Distance to the site's neighbours, substitution energy and density of states near the Fermi level of silver-doped crystals

The table below lists the distance to the site's neighbours, substitution energy and density of states near the Fermi level of 12 silver-doped crystals, all calculated with r2SCAN in the unnamed plane-wave code.

| crystal | crystal structure | defect | mean distance to neighbours (Å) | substitution energy (eV) | DOS within 0.4 eV of the Fermi level (states/eV per atom) |
|---|---|---|---|---|---|
| RuSi | CsCl type | Ag-doped, cell of 32 atoms | 2.601 | 4.219 | 0.253 |
| Ta2Si | I4/mcm | Ag-doped, cell of 24 atoms | 3.028 | 2.360 | 0.513 |
| Pt2Si | I4/mmm | Ag-doped, cell of 24 atoms | 2.731 | 1.830 | 0.260 |
| SrCu2O3 | Cmmm | Ag-doped, cell of 36 atoms | 2.106 | 1.392 | 0.303 |
| LaAu | Cmcm | Ag-doped, −0.5% biaxial strain in the (001) plane, cell of 24 atoms | 3.192 | 1.278 | 0.740 |
| Au2PdSn3 | R-3c | Ag-doped, cell of 24 atoms | 2.878 | 1.137 | 0.341 |
| In2Au | antifluorite | Ag-doped, cell of 24 atoms | 2.851 | 0.788 | 0.325 |
| NiSi2 | fluorite | Ag-doped, cell of 24 atoms | 2.473 | 0.718 | 0.211 |
| Cu3Pd | Cu3Au type | Ag-doped, cell of 32 atoms | 2.620 | 0.648 | 0.307 |
| CuAu | P4/mmm | Ag-doped, cell of 32 atoms | 2.751 | 0.252 | 0.262 |
| CdCu2SnTe2Se2 | Fmm2 | Ag-doped, cell of 32 atoms | 2.695 | 0.098 | 0.123 |
| Mg6AlSn | P-6m2 | Ag-doped, cell of 24 atoms | 3.067 | -0.032 | 0.380 |

Ag-doped LaAu tops the list for distance to the site's neighbours with 3.192 Å, while Ag-doped SrCu2O3 comes last with 2.106 Å. By and large, the larger the distance to the site's neighbours, the higher the density of states near the Fermi level. The tendency has exceptions, among them Ag-doped CdCu2SnTe2Se2 and Ag-doped SrCu2O3. Although the distance to the site's neighbours of Ag-doped CdCu2SnTe2Se2 is larger, at 2.695 Å against 2.106 Å, its density of states near the Fermi level is lower: 0.123 states/eV per atom against 0.303 states/eV per atom. In these figures, the defects carry no charge, and atoms are exchanged with the pure elements.